So far, 13 crystals of space group R-3m have been calculated with PET-OMat-S in UPET 0.3.1, and their maximum zone-centre phonon frequency without LO shift and volume per atom are listed in the table.

```
crystal,"max. phonon at Γ, no LO shift (cm⁻¹)",volume per atom (Å³)
CdCN2,2026.9,13.7
Si3C2,1047.1,11.7
SnC,805.3,17.0
CrMoC2,668.1,9.5
AuSbO2,557.0,17.7
MnPdO2,538.9,12.3
Ca2NCl,404.3,19.4
VSn3S8,308.4,23.4
MgAl,287.5,19.4
TlBiS2,235.9,27.7
Pb5TeSe2S2,211.1,29.8
FeRu,207.2,12.9
Cs4PBr,172.9,54.4
```

In general, the maximum zone-centre phonon frequency without LO shift is lower where the volume per atom is larger, with some exceptions. The trend does not hold for Ca2NCl and FeRu. Although Ca2NCl has the larger volume per atom (19.4 Å³ against 12.9 Å³), its maximum zone-centre phonon frequency without LO shift is higher: 404.3 cm⁻¹ against 207.2 cm⁻¹. On average, the volume per atom comes to 13.0 Å³ for the 4 crystals that contain carbon, against 24.1 Å³ for the rest. The largest volume per atom in the table belongs to Cs4PBr, at 54.4 Å³, and the smallest to CrMoC2, at 9.5 Å³.